# Results for crystals of space group Amm2 that contain oxygen, band gaps

Calculated here with vdW-DF2 in SIESTA 5.4.2: band gaps of 6 crystals of space group Amm2 that contain oxygen, one row per crystal. For the structures, a prior PBEsol relaxation was used. Mean atomic mass comes from the chemical formula, not from the calculations.

```
crystal,band gap (eV),mean atomic mass (u)
CaCdS2O8,3.507,28.7
SrZr2SnO6,3.523,48.5
BaSrZr2O6,3.335,50.3
SrCaZr2O6,3.611,40.6
SrZr2PbO6,3.594,57.3
WMoO5,0.000,51.4
```

For this set, band gap shows no obvious dependence on mean atomic mass. Range of band gap: from 0.000 eV for WMoO5 up to 3.611 eV for SrCaZr2O6.

These calculations do not show whether all of these crystals can be made. Some exist only on paper.